### A table of volume per atom and density for crystals of space group C2/m

For this table we took 17 crystals of space group C2/m and ran PET-OMat-S calculations in UPET to get their volume per atom and density. The mean atomic mass column came from the formulas, not from the calculations.

| crystal | mean atomic mass (u) | volume per atom (Å³) | density (g/cm³) |
|---|---|---|---|
| FeNi2B3 | 34 | 8.0 | 7.1 |
| In3Ni | 101 | 22.2 | 7.5 |
| Ga4Ni3 | 65 | 14.6 | 7.4 |
| Ni3Sb4 | 95 | 18.9 | 8.3 |
| Mg6Sb2AsP | 50 | 25.9 | 3.2 |
| YAlGa2N4 | 39 | 11.1 | 5.8 |
| Ca4AsPI2 | 65 | 30.8 | 3.5 |
| HfTi3O8 | 38 | 11.2 | 5.6 |
| Nb6C5N | 53 | 11.4 | 7.7 |
| Ba3MoO6 | 60 | 17.5 | 5.7 |
| Al2Ga2SnO8 | 34 | 11.6 | 4.9 |
| La2Ta2O9 | 60 | 15.1 | 6.6 |
| Al3Cu4 | 48 | 13.2 | 6.0 |
| Ti3Se4 | 66 | 19.8 | 5.5 |
| Sr4NbSbS8 | 59 | 26.6 | 3.7 |
| Ba5SeS4 | 89 | 34.4 | 4.3 |
| ZrTiO4 | 34 | 13.7 | 4.1 |

As a tendency rather than a strict rule, the crystals with the larger volumes per atom also had the higher mean atomic masses. An exception we marked was Mg6Sb2AsP. Its volume per atom of 25.9 Å³ was larger than the 14.6 Å³ of Ga4Ni3, but its mean atomic mass of 50 u came out lower than the 65 u of Ga4Ni3. Likewise, when we put Sr4NbSbS8 next to Ni3Sb4, Sr4NbSbS8 had the larger volume per atom at 26.6 Å³ compared with 18.9 Å³, but for mean atomic mass it was the other way round from what the trend suggested, with 59 u for Sr4NbSbS8 being lower than 95 u for Ni3Sb4. Averaged over the 3 crystals that contain aluminium, the volume per atom came to 12.0 Å³, and over the rest to 19.3 Å³.